### Calculated distance to the site's neighbours, density of states near the Fermi level and substitution energy for point defects in crystals that contain nitrogen

Here you will find 10 point defects in crystals that contain nitrogen, each with its distance to the site's neighbours, density of states near the Fermi level and substitution energy as calculated in the unnamed plane-wave code at the PBEsol level.

```
crystal     crystal structure                            defect  mean distance to neighbours (Å)  DOS within 0.4 eV of the Fermi level (states/eV per atom)  substitution energy (eV)
HfN                 NiAs type         O-doped, cell of 48 atoms                            2.296                                                       0.25                    -1.346
Hf3TiN4                  C2/m         O-doped, cell of 48 atoms                            2.293                                                       0.36                    -1.192
Ga2In2AsN3                R3m        Pb-doped, cell of 32 atoms                            2.286                                                       0.13                     1.962
Hf2TiN3                P2_1/m         O-doped, cell of 24 atoms                            2.286                                                       0.36                    -1.070
MoN                  P6_3/mmc        Ga-doped, cell of 32 atoms                            2.274                                                       0.39                     2.171
NbN                 NiAs type        Hf-doped, cell of 36 atoms                            2.222                                                       0.24                    -0.971
ZrHfN2                  P-6m2        Mo-doped, cell of 36 atoms                            2.217                                                       0.27                     3.021
TiN                 rock salt        Lu-doped, cell of 32 atoms                            2.192                                                       0.38                     0.755
VMoN2                   P-6m2        Ta-doped, cell of 36 atoms                            2.123                                                       0.45                     0.425
W2N3                        –  C-doped, sheet, cell of 35 atoms                            2.020                                                       0.40                     2.446
```

O-doped HfN has the largest distance to the site's neighbours in the table, at 2.296 Å, and C-doped W2N3 the smallest, at 2.020 Å. The substitution energy mostly falls as the distance to the site's neighbours rises.

It does not hold for Ga-doped MoN and Ta-doped VMoN2. Here the crystal with the larger distance to the site's neighbours, Ga-doped MoN (2.274 Å against 2.123 Å), is also the one whose substitution energy is higher (2.171 eV against 0.425 eV). Averaged over the 4 crystals that contain hafnium, the distance to the site's neighbours is 2.273 Å. For the rest it is 2.186 Å. Take Hf-doped NbN and Mo-doped ZrHfN2: their distance to the site's neighbours hardly differs (2.222 Å versus 2.217 Å), yet their substitution energy is -0.971 eV and 3.021 eV. All defects here are neutral. Their energies refer to atoms exchanged with the pure elements.